For 7 crystals of space group P2_1/c, the band gap, Debye temperature and density were calculated with r2SCAN using the unnamed code, and the results are collected in the table below.

| crystal | band gap (eV) | elastic Debye temperature (K) | density (g/cm³) |
|---|---|---|---|
| NiPtAs4 | 0.00 | 399 | 8.99 |
| HfGeO4 | 3.33 | 578 | 8.03 |
| HgP4 | 0.83 | 250 | 4.96 |
| CdP4 | 0.61 | 353 | 3.79 |
| ZnP4 | 0.29 | 432 | 3.42 |
| RbCOF3 | 7.17 | 191 | 3.05 |
| RbSeCF3 | 4.33 | 134 | 2.98 |

Crystals with a higher density tend, on the whole, to have a higher Debye temperature as well. One departure from the trend involves HgP4 and ZnP4. The density is 4.96 g/cm³ for HgP4 and 3.42 g/cm³ for ZnP4, whereas the Debye temperature is 250 K and 432 K respectively, so the Debye temperature of HgP4 is lower despite its higher density. Along the series ZnP4 432 K, CdP4 353 K, HgP4 250 K, in which a single element is replaced by the one below it in the same group, the Debye temperature falls at every step.